Calculated longitudinal speed of sound and bulk modulus of crystals of space group Pmm2

The table lists the longitudinal speed of sound and bulk modulus of 13 crystals of space group Pmm2. We calculate all values with PET-OMat-S in UPET.

<table>
<tr><th>crystal</th><th>longitudinal speed of sound (km/s)</th><th>bulk modulus (GPa)</th></tr>
<tr><td>Ta2NbVN4</td><td>7.5</td><td>329.09</td></tr>
<tr><td>Mg2InAu</td><td>3.2</td><td>53.85</td></tr>
<tr><td>In4Sb3P</td><td>3.6</td><td>40.27</td></tr>
<tr><td>MnFe2Co7Pt2</td><td>4.6</td><td>152.19</td></tr>
<tr><td>NiPdS2</td><td>4.8</td><td>97.34</td></tr>
<tr><td>Cu3SbTe4</td><td>3.2</td><td>47.74</td></tr>
<tr><td>NbCo2Ni</td><td>5.7</td><td>178.70</td></tr>
<tr><td>CoCu2Pt2Rh</td><td>4.5</td><td>190.92</td></tr>
<tr><td>Ga2InBSb4</td><td>3.9</td><td>49.55</td></tr>
<tr><td>KLaHf2O6</td><td>5.8</td><td>144.65</td></tr>
<tr><td>Hg4TeSeS2</td><td>2.8</td><td>42.03</td></tr>
<tr><td>ZnPbSbP</td><td>3.5</td><td>44.96</td></tr>
<tr><td>TiWGe2</td><td>4.9</td><td>154.94</td></tr>
</table>

The highest bulk modulus belongs to Ta2NbVN4 (329.09 GPa) and the lowest bulk modulus to In4Sb3P (40.27 GPa). The longitudinal speed of sound and the bulk modulus follow a common trend: where the longitudinal speed of sound is higher, the bulk modulus is usually higher too. KLaHf2O6 and CoCu2Pt2Rh illustrate a departure: the longitudinal speed of sound is 5.8 km/s for KLaHf2O6 and 4.5 km/s for CoCu2Pt2Rh, but the bulk modulus of KLaHf2O6 (144.65 GPa) is lower than that of CoCu2Pt2Rh (190.92 GPa). Averaged over the 4 crystals that contain antimony, the bulk modulus is 45.63 GPa. The other crystals give a mean of 149.30 GPa.